Using GPAW 26.7.0 at the PBEsol level, we calculated the band gap and mean nearest-neighbour distance of 10 films that contain indium. The table summarizes the results.

```
crystal         crystal structure                     film  band gap (eV)  mean nearest-neighbour distance (Å)
In4CuAg(100)                 I422                   13.5 Å          0.000                               2.7320
Li2InAg(110)                F-43m                    4.6 Å          0.000                               2.7136
Ga4In2Au3(111)                  –  10 Å, In at the surface          0.000                               2.6674
In2AsP(11-20)                R-3m                    7.8 Å          0.000                               2.6392
In3Ni2(0001)                P-3m1                   10.5 Å          0.000                               2.6175
AlIn2Sb2P(010)               Imm2                   11.0 Å          0.261                               2.6107
InAgSe2(11-20)               P3m1                    4.3 Å          1.759                               2.5173
Ga5InAs6(010)                  Cm                    6.1 Å          0.195                               2.4722
Al5InAs6(010)                  Cm                   18.3 Å          0.851                               2.4627
ScInN2(11-20)                P3m1                    3.5 Å          1.570                               2.0173
```

Crystals with a larger mean nearest-neighbour distance tend to have a smaller band gap. Compared with Al5InAs6(010), InAgSe2(11-20) has a larger mean nearest-neighbour distance, 2.5173 Å against 2.4627 Å, and nevertheless a larger band gap, 1.759 eV against 0.851 eV.